### Values of maximum gap near the Fermi level and maximum shift of a host atom for copper interstitials

The table lists the maximum gap near the Fermi level and maximum shift of a host atom of 9 copper interstitials, calculated with r2SCAN in the unnamed code.

```
crystal,crystal structure,defect,max. gap near the Fermi level (eV),max. shift of a host atom (Å)
Na2PtC2,P-3m1,"Cu interstitial, cell of 31 atoms",0.2,0.522
Ag2HgSiTe2Se2,C2,"Cu interstitial, cell of 33 atoms",0.4,0.948
LaCuO2,R-3m,"Cu interstitial, −1.5% biaxial strain in the (0001) plane, cell of 29 atoms",1.5,0.142
Al4AsP3,Amm2,"Cu interstitial, cell of 33 atoms",1.6,0.060
ScInO3,R3c,"Cu interstitial, cell of 41 atoms",1.7,0.293
Na2O,antifluorite,"Cu interstitial, cell of 49 atoms",2.0,1.160
KZn2BBr2O3,R32,"Cu interstitial, cell of 37 atoms",2.4,1.823
Sc2GaInO6,R3,"Cu interstitial, cell of 41 atoms",2.5,0.306
GaAlN2,P3m1,"Cu interstitial, +2% biaxial strain in the (0001) plane, cell of 33 atoms",2.6,0.121
```

No clear relation between maximum gap near the Fermi level and maximum shift of a host atom appears in this table. No crystal in the table exceeds the Cu interstitial in KZn2BBr2O3 in maximum shift of a host atom (1.823 Å), and none falls below the Cu interstitial in Al4AsP3 (0.060 Å).